Formation energy and mean nearest-neighbour distance for crystals that contain yttrium

This table holds calculated formation energy and mean nearest-neighbour distance for 8 crystals that contain yttrium. The method was SCAN, and the program was GPAW.

| crystal | structure | formation energy (eV/atom) | mean nearest-neighbour distance (Å) |
|---|---|---|---|
| YC6 | Pm-3m | 2.128 | 1.5320 |
| YP6 | Pm-3m | 0.992 | 2.3330 |
| YB6 | Pm-3m | −0.449 | 1.8192 |
| YGa3 | Cu3Au type | −0.610 | 2.9910 |
| Y3TlC | Pm-3m | −0.750 | 2.6471 |
| YAgTeS | Pmm2 | −1.228 | 2.6667 |
| YSe | rock salt | −1.989 | 2.8758 |
| Y2Se2S | P-6m2 | −1.991 | 2.7599 |

A higher formation energy usually goes with a smaller mean nearest-neighbour distance in this table. YGa3 goes against this. Its formation energy is higher than that of YAgTeS (−0.610 eV/atom against −1.228 eV/atom). Yet its mean nearest-neighbour distance is larger (2.9910 Å against 2.6667 Å).